For 18 crystals of four elements, we calculated the Poisson's ratio, Young's modulus and formation energy with PET-OMat-S, using UPET. The results are collected in the table below.

```
crystal                   Poisson's ratio  Young's modulus (GPa)  formation energy (eV/atom)
AgHgSCl (Pmma)                      0.388                   16.3                     -0.4163
Ti3Co2Pt2Si (Pm)                    0.380                  127.2                     -0.6158
Sr2Au3PdGe4 (I2_12_12_1)            0.350                   60.2                     -0.5485
Cd4Te2SeS (Pm)                      0.347                   36.9                     -0.5180
CoNi12PdPt2 (Fmm2)                  0.341                  190.9                     -0.0105
Ti2VSiC4 (P3m1)                     0.336                  171.5                     -0.0800
NiGeTeS (R3m)                       0.313                   76.1                     -0.0721
SiGeSnN4 (P2_1/m)                   0.313                  184.6                     -0.2762
HfSi4GeC6 (P3m1)                    0.311                  204.3                     -0.0485
Nb3Co3SiGe2 (P-62m)                 0.301                  224.4                     -0.4729
Ge2PbTe2Se (Cm)                     0.290                   38.6                     -0.2432
Sn3PbSe3S (P4/mmm)                  0.288                   58.8                     -0.4550
Y2Pt2BiSb (R3m)                     0.287                  120.8                     -1.1126
ScAl3Ga4N8 (Pm)                     0.265                  238.0                     -0.9798
TaV2WC4 (C2/m)                      0.251                  436.6                     -0.3376
Sr2ZnAsP (Cmc2_1)                   0.246                   66.5                     -0.9568
Na4Li8HgPb3 (Pm-3m)                 0.225                   33.6                     -0.2562
VW2Si5Ge (I4mm)                     0.197                  343.6                     -0.2987
```

No clear tendency links the Poisson's ratio to the formation energy in this table. Splitting the table helps here: 3 crystals contain carbon, with a mean formation energy of -0.1554 eV/atom, while the other crystals average -0.4822 eV/atom. Compare Cd4Te2SeS (Poisson's ratio 0.347, formation energy -0.5180 eV/atom) with CoNi12PdPt2 (Poisson's ratio 0.341, formation energy -0.0105 eV/atom): close in the first, clearly apart in the second.